Crystals of two elements and their calculated longitudinal speed of sound, Debye temperature and elastic constant C44

The following table reports calculated longitudinal speed of sound, Debye temperature and elastic constant C44 for 12 crystals of two elements. The calculations were made with EAM, and LAMMPS was used throughout. Unlike the other columns, the mean atomic mass requires no calculation, being fixed by the formula.

```
crystal,longitudinal speed of sound (km/s),elastic Debye temperature (K),mean atomic mass (u),C44 (GPa)
TaCo3 (Cu3Au type),5.3,376.01,89.44,115
TiMo2 (I4/mmm),6.3,449.32,79.92,103
Ta2Mo3 (I4/mmm),5.2,352.68,129.95,101
TaMo (CsCl type),4.9,327.56,138.45,99
FePd3 (Cu3Au type),5.0,319.62,93.78,84
NiCu7 (Fm-3m),4.8,362.65,62.94,82
TaPd8 (I4/mmm),4.1,220.97,114.70,73
TiMo2 (cubic Laves),5.8,389.13,79.92,71
Cu7Pd (Fm-3m),4.3,282.81,68.91,61
FeNi2 (P-6m2),5.0,376.25,57.74,41
Al7Ag (Fm-3m),5.8,352.44,37.09,31
AlMo2 (fluorite),5.4,277.54,72.96,25
```

In general, a higher mean atomic mass is accompanied by a higher elastic constant C44, though the relation is not strict. The tendency does not hold for TaPd8 and TiMo2 (I4/mmm). With a mean atomic mass of 114.70 u, TaPd8 lies above TiMo2 (I4/mmm) at 79.92 u, yet the elastic constant C44 of TaPd8 is lower, with 73 GPa against 103 GPa.